**Minimum direct gaps for crystals of space group Cm**

The table holds calculated minimum direct gaps. It covers 12 crystals of space group Cm. The method is r2SCAN+D3(BJ)-ATM, and the program is the unnamed code. Geometries were taken from a PBEsol relaxation done beforehand. Mean atomic masses were not calculated by the method. They are taken from the formula.

```
crystal	minimum direct gap (eV)	mean atomic mass (u)
AlIn4Sb2P3	0.3	82.27
GaInN2	0.8	53.14
Cd4Se3S	1.2	89.83
MgZn6CdO8	1.3	41.06
AlIn3O6	1.9	46.74
ScInN2	1.9	46.95
Sc2AlInN4	2.0	35.97
Mg5SnO6	2.6	28.02
Mg5CdO6	2.9	27.49
AlGa3O6	3.5	33.21
Mg5ZnO6	3.6	23.57
Y3AlO6	4.1	38.97
```

Crystals with a larger minimum direct gap mostly have a lower mean atomic mass. Y3AlO6 and Mg5SnO6 run against this tendency. The minimum direct gap of Y3AlO6 is larger, at 4.1 eV against 2.6 eV. Yet its mean atomic mass is higher, at 38.97 u against 28.02 u.

The minimum direct gap ranges from 0.3 eV for AlIn4Sb2P3 to 4.1 eV for Y3AlO6. The 7 crystals that contain oxygen have a mean minimum direct gap of 2.8 eV. The others have a mean of 1.2 eV.